**Calculated maximum shift of a host atom and outward shift of the neighbours for oxygen vacancies in crystals that contain oxygen**

For 9 oxygen vacancies in crystals that contain oxygen we have calculated the maximum shift of a host atom and outward shift of the neighbours with PBEsol, using VASP, and the results are collected in the following table.

```
crystal,crystal structure,defect,max. shift of a host atom (Å),mean outward shift of neighbours (Å)
Mg6SO5,P2/m,"O vacancy (site 2 of 3), cell of 23 atoms",0.0,0.016
Mg2SiO4,Pbam,"O vacancy (3-fold site), cell of 27 atoms",0.1,-0.037
LiCoO2,R-3m,"O vacancy, cell of 27 atoms",0.1,0.017
TiO2,Fd-3m,"O vacancy, cell of 23 atoms",0.2,-0.116
GeNi2O4,spinel,"O vacancy, cell of 27 atoms",0.2,-0.192
ZrHfGe2O8,P422,"O vacancy, cell of 23 atoms",0.3,-0.335
ZrTi3O8,Pm,"O vacancy (site 6 of 8), cell of 23 atoms",0.4,-0.117
SiGeO4,Pc,"O vacancy (site 4 of 4), cell of 23 atoms",0.5,-0.265
SnSiO4,P-42_1m,"O vacancy (4-fold site), cell of 23 atoms",0.5,-0.149
```

We can see a general tendency here: where the outward shift of the neighbours is larger, the maximum shift of a host atom is mostly smaller. Looking closely, the O vacancy in SnSiO4 and the O vacancy in ZrHfGe2O8 do not fit the pattern. The outward shift of the neighbours is -0.149 Å for the O vacancy in SnSiO4 and -0.335 Å for the O vacancy in ZrHfGe2O8, while the maximum shift of a host atom is 0.5 Å for the O vacancy in SnSiO4 and 0.3 Å for the O vacancy in ZrHfGe2O8, so the maximum shift of a host atom of the O vacancy in SnSiO4 is larger. The 3 crystals that contain silicon have a mean maximum shift of a host atom of 0.4 Å, while the remaining ones average 0.2 Å.